### Net spin moments per atom for crystals that contain titanium

Calculations with WC in Quantum ESPRESSO supplied the net spin moments per atom shown here for 13 crystals that contain titanium. Prior to these calculations, r2SCAN was used to relax the structures. Only the formula is needed for the mean atomic mass, so it is not a result of the calculations.

```
crystal      structure  mean atomic mass (u)  net moment per atom (μB)
TiVO4             Pnc2                  27.1                      0.17
Sr2TiRuO6        Fm-3m                  42.0                      0.20
TiV2WO8             P2                  38.5                      0.33
HfTiCl6          Fm-3m                  54.9                      0.25
Ti2VWO8           Cmm2                  38.2                      0.21
HfTiF6           Fm-3m                  42.5                      0.25
TiCrSiC3          P3m1                  27.3                      0.31
HfTiBr6          Fm-3m                  88.2                      0.25
Ti3CrN4         P4/mmm                  31.5                      0.31
Hf3Ti3Cr2N8       Immm                  55.9                      0.32
TiNbV2O8          P2/m                  30.9                      0.25
TiTaNbVO8           Pm                  41.7                      0.23
HfTi2TaO8         C2/m                  48.6                      0.07
```

Here, mean atomic mass and net spin moment per atom show no consistent connection. Close in mean atomic mass, at 38.5 u and 38.2 u, the crystals TiV2WO8 and Ti2VWO8 still differ markedly in net spin moment per atom, with 0.33 μB and 0.21 μB.